Each row below is one of 7 point defects in crystals that contain germanium, with its distance to the site's neighbours and change in volume per atom as calculated by VASP using PW91.

| crystal | crystal structure | defect | mean distance to neighbours (Å) | change in volume (%) |
|---|---|---|---|---|
| Ge | P6_3/mmc | Sb-doped, cell of 36 atoms | 2.6938 | 1.6 |
| SiGe5Sn2 | P3m1 | Sb-doped, cell of 32 atoms | 2.6821 | 0.5 |
| Si4Ge7Sn | Cm | 25% P | 2.4391 | 0.2 |
| SiGe | R3m | 12.5% P, +0.5% biaxial strain in the (0001) plane | 2.3992 | 0.0 |
| Cu3Ge | P-6m2 | 16.7% Fe | 2.6506 | -0.1 |
| Ge7Sn | P3m1 | As-doped, cell of 32 atoms | 2.5676 | -0.8 |
| Si7Ge | P-43m | P-doped, cell of 32 atoms | 2.3528 | -1.2 |

As a rule of thumb for this set, the larger the change in volume per atom, the larger the distance to the site's neighbours, with some exceptions. The trend does not hold for Si4Ge7Sn with 25% P and Cu3Ge with 16.7% Fe. Si4Ge7Sn with 25% P has a larger change in volume per atom than Cu3Ge with 16.7% Fe (0.2 % and -0.1 %). Its distance to the site's neighbours of 2.4391 Å is still smaller than the 2.6506 Å of Cu3Ge with 16.7% Fe. Grouping the rows helps here: the crystals that contain silicon, 4 in all, have a mean distance to the site's neighbours of 2.4683 Å, and the others have a mean of 2.6373 Å. Among the crystals in the table, Sb-doped Ge has the largest distance to the site's neighbours at 2.6938 Å, and P-doped Si7Ge has the smallest at 2.3528 Å.